The table below gives calculated values of the maximum shift of a host atom and defect formation energy for 9 point defects in crystals that contain carbon. All calculations used SevenNet-0 as implemented in SevenNet.

| crystal | crystal structure | defect | max. shift of a host atom (Å) | defect formation energy (eV) |
|---|---|---|---|---|
| LiC6 | P6/mmm | Li vacancy, cell of 41 atoms | 0.040 | −0.21 |
| Nb2AsC | P6_3/mmc | As interstitial, cell of 33 atoms | 0.348 | 3.93 |
| In2TeC | R3m | In-on-Te antisite, −1% biaxial strain in the (0001) plane, cell of 28 atoms | 0.365 | 0.76 |
| La2C2IBr | – | La vacancy (5-fold site), sheet, cell of 23 atoms | 0.523 | 3.13 |
| Si6GeC5 | Cm | C vacancy (site 1 of 5), cell of 23 atoms | 0.622 | 1.55 |
| SiC3 | P-4m2 | Si-on-C antisite (next to 2 C and 2 Si), +1% biaxial strain in the (001) plane, cell of 32 atoms | 0.323 | 1.65 |
| GeC7 | P-43m | C vacancy (next to 3 C and 1 Ge), cell of 31 atoms | 0.691 | 0.06 |
| Hf2SnC | P6_3/mmc | N interstitial, cell of 33 atoms | 0.447 | −0.21 |
| Si2SnC3 | P3m1 | C-on-Si antisite (site 2 of 2), cell of 54 atoms | 0.277 | 4.80 |

The maximum shift of a host atom ranges from 0.040 Å for the Li vacancy in LiC6 to 0.691 Å for the C vacancy in GeC7. In the present data, defect formation energy and maximum shift of a host atom vary largely independently of each other. The defects are neutral, and their energies refer to atoms exchanged with the pure elements.